Here are 9 crystals of four elements with their volume per atom, density of states near the Fermi level and formation energy, calculated with PBE using VASP.

| crystal | volume per atom (Å³) | DOS within 0.2 eV of the Fermi level (states/eV per atom) | formation energy (eV/atom) |
|---|---|---|---|
| Nb3AlPtMo3 (R3) | 16.444 | 1.23 | -0.2592 |
| Ba2Pd4Sb3P (P4mm) | 25.007 | 0.50 | -0.6944 |
| TiCrMoN3 (P3m1) | 9.514 | 0.46 | -0.7759 |
| Al2NiAgSn2 (P-6m2) | 19.971 | 0.37 | 0.0675 |
| Cs2TlAuI6 (P4/mmm) | 45.521 | 0.34 | -0.8747 |
| TiTaNbC3 (I4mm) | 10.928 | 0.33 | -0.7573 |
| NbInS2O2 (Cmmm) | 16.924 | 0.26 | -1.3155 |
| BaCaNb2O6 (P4mm) | 13.660 | 0.26 | -2.8126 |
| HfTiCr2N4 (P2/m) | 9.743 | 0.26 | -1.0991 |

Broadly speaking, a crystal with a higher density of states near the Fermi level also has a higher formation energy, but the pattern is not strict. Compare Ba2Pd4Sb3P with Al2NiAgSn2. The density of states near the Fermi level of Ba2Pd4Sb3P is higher (0.50 states/eV per atom against 0.37 states/eV per atom), and still its formation energy of -0.6944 eV/atom is lower than that of Al2NiAgSn2, which is 0.0675 eV/atom.

With PBE, volumes tend to come out a little larger than measured, which makes the densities a little too low. Calculations of this kind don't show whether all of these crystals can actually be made, and some of them exist only on paper.